Computed formation energy, volume per atom and density for a set of crystals of space group Cmmm

For 12 crystals of space group Cmmm, the formation energy, volume per atom and density were calculated with PBEsol, using VASP. The table collects the results. The mean atomic mass in the table follows from the formula alone and needs no calculation.

| crystal | formation energy (eV/atom) | mean atomic mass (u) | volume per atom (Å³) | density (g/cm³) |
|---|---|---|---|---|
| Pb4SeS3 | -0.544 | 125.49 | 26.36 | 7.91 |
| Mg5CdO6 | -2.456 | 27.49 | 10.15 | 4.50 |
| Al3FeNi4 | -0.495 | 46.45 | 11.53 | 6.69 |
| HfTiC2 | -0.073 | 62.59 | 11.60 | 8.96 |
| Ag3Au | 0.006 | 130.15 | 16.81 | 12.86 |
| CoRu7 | 0.535 | 95.80 | 13.48 | 11.80 |
| ZnCd3S4 | -0.526 | 66.36 | 19.01 | 5.80 |
| SrLaCuO4 | -2.351 | 50.58 | 12.93 | 6.49 |
| NaLiTa2O6 | -2.707 | 48.78 | 11.62 | 6.97 |
| Na3TaNb2O9 | -2.627 | 38.65 | 12.28 | 5.23 |
| Sc2GaInN4 | -0.981 | 41.31 | 11.18 | 6.14 |
| Ge4TeSe3 | -0.187 | 81.88 | 22.56 | 6.03 |

The mean atomic mass and the volume per atom tend to rise together: a higher mean atomic mass usually comes with a larger volume per atom. The tendency does not hold for Al3FeNi4 and Na3TaNb2O9. The mean atomic mass of Al3FeNi4 is higher (46.45 u against 38.65 u), but its volume per atom is smaller (11.53 Å³ against 12.28 Å³). The largest volume per atom belongs to Pb4SeS3 (26.36 Å³), the smallest volume per atom to Mg5CdO6 (10.15 Å³). The 4 crystals that contain oxygen have a mean volume per atom of 11.74 Å³, the others one of 16.57 Å³.